# Calculated band gap and electron affinity of films that contain nitrogen

For 14 films that contain nitrogen, the band gap and electron affinity were computed with PBE0@PBE using GPAW, and the results are collected in the following table. All structures were relaxed beforehand with PBE, and these geometries were kept for the present calculations.

| crystal | crystal structure | film | band gap (eV) | electron affinity (eV) |
|---|---|---|---|---|
| Si2GeN4(010) | P2_1/m | 4.5 Å | 2.5 | 4.64 |
| Ge3N4(0001) | – | 8 Å, N at the surface | 2.6 | 4.57 |
| AlB2N3(100) | I-4m2 | 4.1 Å | 2.1 | 4.44 |
| TaNO(001) | P2_1/c | 7.7 Å | 3.9 | 4.09 |
| Ge15As2N18(0001) | – | 8 Å, As at the surface | 2.8 | 3.99 |
| Ta3N5(001) | Cmcm | 5.2 Å | 2.5 | 3.71 |
| ZnSiN2(11-20) | R3m | 7.7 Å | 3.2 | 3.68 |
| InAlN2(010) | Pmc2_1 | 5.8 Å | 2.8 | 3.53 |
| AlGa2P2N(010) | Cm | 7.3 Å | 3.2 | 3.17 |
| SiGeN2O(100) | P2_1 | 19.3 Å | 5.2 | 2.98 |
| AlGaB2N4(11-20) | P3m1 | 7.2 Å | 4.1 | 2.24 |
| Si2CN4(100) | Aea2 | 5.5 Å | 5.7 | 2.00 |
| AlBN2(11-20) | P3m1 | 7.2 Å | 4.4 | 1.83 |
| Li2CN2(100) | I4/mmm | 7.4 Å | 5.3 | 0.86 |

Of the crystals listed, Si2CN4(100) has the largest band gap, 5.7 eV, and AlB2N3(100) has the smallest band gap, 2.1 eV. The band gaps roughly run against the electron affinities, with the smaller band gaps found mostly among the crystals of larger electron affinity. This does not hold for TaNO(001) compared with InAlN2(010). With a larger electron affinity, 4.09 eV versus 3.53 eV, TaNO(001) nonetheless has a larger band gap, 3.9 eV versus 2.8 eV.